Listed here are 12 crystals of space group Pm-3m together with their volume per atom and density, which were computed with PET-OMat-S using UPET.

```
crystal,volume per atom (Å³),density (g/cm³)
Ca3SbAs,33.2,3.17
Co3InN,11.4,8.88
Mn3AlN,10.7,6.36
Lu3InN,20.5,10.58
AlFe3H,10.0,6.52
Al4Ni11Cu,11.4,7.46
Pd4N,14.0,10.44
Pb4Te3S,33.6,7.69
Mn3SnC,11.8,8.31
Zr3TiC4,12.4,6.17
Na4H3F,13.7,1.73
Ti3AlB,15.6,3.87
```

Within this set, knowing the density of a crystal says little about its volume per atom. Dividing the mean atomic mass, in u, by the volume per atom, in Å³, and multiplying by 1.6605 yields the density in g/cm³.